### Calculated density, mean nearest-neighbour distance and formation energy of crystals that contain arsenic

For each of 11 crystals that contain arsenic, the table gives the density, mean nearest-neighbour distance and formation energy, computed with GAM using the VASP code.

```
crystal	structure	density (g/cm³)	mean nearest-neighbour distance (Å)	formation energy (eV/atom)
SrPtAs	P6_3/mmc	7.9	2.80	-0.687
Sr2Au2AsP	P-6m2	7.4	2.85	-0.545
SrCa2AsN	P4/mmm	3.5	2.66	-0.533
SrRhAs	P6_3/mmc	6.1	2.76	-0.471
SrIrAs	P6_3/mmc	8.1	2.75	-0.332
Ga6Sb2AsP3	P3m1	4.6	2.46	-0.207
Cd2Ge2AsP3	C2	4.6	2.43	-0.017
Cd2GeSnAsP3	P1	4.7	2.46	-0.015
In6Sb2AsP3	P3m1	4.9	2.66	-0.014
Al6Sb2AsP3	P3m1	3.3	2.45	0.235
Al7Sb3As4	R3m	3.8	2.55	0.289
```

No crystal in the table has a density above that of SrIrAs, which comes to 8.1 g/cm³, and none falls below that of Al6Sb2AsP3, at 3.3 g/cm³. On the whole, crystals with a higher density also have a larger mean nearest-neighbour distance, though the rule is not strict. The comparison of Cd2GeSnAsP3 with SrCa2AsN goes against the trend. With 4.7 g/cm³ to 3.5 g/cm³, Cd2GeSnAsP3 has the higher density, but with 2.46 Å to 2.66 Å, its mean nearest-neighbour distance is the smaller of the two. Another pair that goes against the trend is SrIrAs and Sr2Au2AsP. Although SrIrAs has a higher density (8.1 g/cm³, against 7.4 g/cm³ for Sr2Au2AsP), its mean nearest-neighbour distance is smaller: 2.75 Å as opposed to 2.85 Å. Where only one element changes, going down a group of the periodic table, the density climbs each time (Al6Sb2AsP3 3.3 g/cm³, Ga6Sb2AsP3 4.6 g/cm³, In6Sb2AsP3 4.9 g/cm³).